I calculated mean nearest-neighbour distance, formation energy and net spin moment per atom for 10 crystals that contain bromine with rev-vdW-DF2, using VASP 6.6.1. The results are collected in the table below.

| crystal | structure | mean nearest-neighbour distance (Å) | formation energy (eV/atom) | net moment per atom (μB) |
|---|---|---|---|---|
| Mn2SbBr | R3m | 2.543 | 0.0201 | 0.002 |
| TiMnSe2Br2 | Pmm2 | 2.564 | -0.9787 | 0.794 |
| CrCoS2Br2 | P2_1/m | 2.338 | -0.7341 | 0.500 |
| Mn2BiBr | R3m | 2.544 | 0.0738 | 0.070 |
| TiMnIr2Br12 | C2 | 2.504 | -0.8894 | 0.312 |
| CoIBr | R3m | 2.616 | -0.3675 | 0.000 |
| Mn2AsBr | R3m | 2.475 | -0.0812 | 0.000 |
| CoNi2BrCl5 | Cm | 2.402 | -0.6994 | 0.778 |
| Cu2Br2O | Pmmm | 2.155 | -0.3598 | 0.208 |
| CoNiBr4 | C2/m | 2.536 | -0.5425 | 0.810 |

On the whole, a larger net spin moment per atom goes with a lower formation energy in this table. This does not hold for CoNiBr4 and TiMnIr2Br12. Although CoNiBr4 has the larger net spin moment per atom (0.810 μB against 0.312 μB), its formation energy of -0.5425 eV/atom is higher than that of TiMnIr2Br12, -0.8894 eV/atom.